**Table of lattice parameter a, density and density of states near the Fermi level for crystals with the rock-salt structure that contain antimony**

Here are lattice parameter a, density and density of states near the Fermi level for 8 crystals with the rock-salt structure that contain antimony. The calculations used r2SCAN and were carried out in the unnamed plane-wave code.

| crystal | a (Å) | density (g/cm³) | DOS within 0.2 eV of the Fermi level (states/eV per atom) |
|---|---|---|---|
| GaSb | 5.7420 | 6.718 | 0.55 |
| ScSb | 5.8832 | 5.438 | 0.15 |
| InSb | 6.0894 | 6.959 | 0.61 |
| SnSb | 6.1370 | 6.910 | 0.38 |
| YSb | 6.2098 | 5.850 | 0.11 |
| NaSb | 6.2269 | 3.982 | 1.09 |
| ThSb | 6.3754 | 9.069 | 0.71 |
| LaSb | 6.5633 | 6.127 | 0.07 |

The lattice parameter a ranges from 5.7420 Å for GaSb to 6.5633 Å for LaSb. No clear trend links lattice parameter a and density of states near the Fermi level in these data. YSb and NaSb share almost the same lattice parameter a: 6.2098 Å against 6.2269 Å. Their density of states near the Fermi level differs clearly: 0.11 states/eV per atom against 1.09 states/eV per atom.